Listed below are 10 crystals of space group P4mm together with their density, Fermi velocity and density of states near the Fermi level. The values come from PBEsol calculations performed in GPAW.

| crystal | density (g/cm³) | mean Fermi velocity (×10⁵ m/s) | DOS within 0.2 eV of the Fermi level (states/eV per atom) |
|---|---|---|---|
| Ti2CuRu | 7.7 | 2.7 | 0.920 |
| AlNiCuRu | 8.5 | 2.9 | 0.981 |
| AlNiCuIr | 11.5 | 3.1 | 0.687 |
| ZrTaZnPd | 10.9 | 3.4 | 0.991 |
| MnAlCoNi | 7.1 | 3.5 | 0.510 |
| AlCoCu2 | 7.6 | 3.6 | 0.512 |
| Ti2CuAg | 7.3 | 3.7 | 0.583 |
| InCuO2 | 7.2 | 5.5 | 0.302 |
| NaGaTeSe | 5.3 | 7.2 | 0.389 |
| LiZnAl | 3.3 | 9.2 | 0.354 |

Among the crystals listed, AlNiCuIr has the highest density, at 11.5 g/cm³, while LiZnAl has the lowest, at 3.3 g/cm³. In general, the density of states near the Fermi level rises with the density, though not in every case. AlNiCuIr and AlNiCuRu run counter to this tendency. AlNiCuIr has the higher density of the two, 11.5 g/cm³ against 8.5 g/cm³, but a lower density of states near the Fermi level, 0.687 states/eV per atom against 0.981 states/eV per atom. A further exception is InCuO2 compared with NaGaTeSe: the density of InCuO2 is higher (7.2 g/cm³ against 5.3 g/cm³), yet its density of states near the Fermi level is lower (0.302 states/eV per atom against 0.389 states/eV per atom). With densities of 7.3 g/cm³ and 7.2 g/cm³, Ti2CuAg and InCuO2 are nearly alike in this respect, but their densities of states near the Fermi level, 0.583 states/eV per atom and 0.302 states/eV per atom, are clearly apart.

Not every crystal considered here is necessarily one that can be made, and calculations of this kind do not settle the question. Some exist only on paper.